Listed below are 9 crystals of space group P4/mmm that contain carbon together with their net spin moment per atom, formation energy and lattice parameter a. All values were obtained from PBE calculations performed in Quantum ESPRESSO.

```
crystal    net moment per atom (μB)  formation energy (eV/atom)   a (Å)
Mn6InGeC2                      0.88                      −0.079  3.8411
Mn6GePbC2                      0.79                       0.038  3.8584
Mn6GeSnC2                      0.65                      −0.079  3.8394
NbCrCN                         0.63                      −0.479  3.0989
Mn6SiGeC2                      0.58                      −0.146  3.7663
FeCo2SnC                       0.52                       0.036  3.8396
TiCrC2                         0.36                      −0.358  3.0056
SrFeCO2                        0.34                      −0.812  4.0479
TaRuC2                         0.14                       0.130  3.1083
```

Within the table, the formation energy is highest for TaRuC2, at 0.130 eV/atom, and lowest for SrFeCO2, at −0.812 eV/atom. These data do not suggest a clear dependence of the net spin moment per atom on the formation energy.